Crystals of space group R-3m: volume per atom and minimum direct gap

This brief covers 9 crystals of space group R-3m. The volume per atom and minimum direct gap in the table come from my PBE+D3 calculations in CP2K 2026.2.

```
crystal   volume per atom (Å³)  minimum direct gap (eV)
Cs2O                      35.3                      1.3
CsLaS2                    32.7                      2.6
CsLuS2                    27.6                      2.8
SrCdI2F2                  27.3                      2.8
CsRbF2                    26.1                      5.5
KLuS2                     24.4                      3.1
Sr2NCl                    23.0                      1.9
LaCuO2                    18.3                      2.7
Li7Au2N3                  11.4                      0.6
```

There is no evident trend connecting the volume per atom with the minimum direct gap in these data. I find the largest minimum direct gap for CsRbF2 (5.5 eV) and the smallest for Li7Au2N3 (0.6 eV).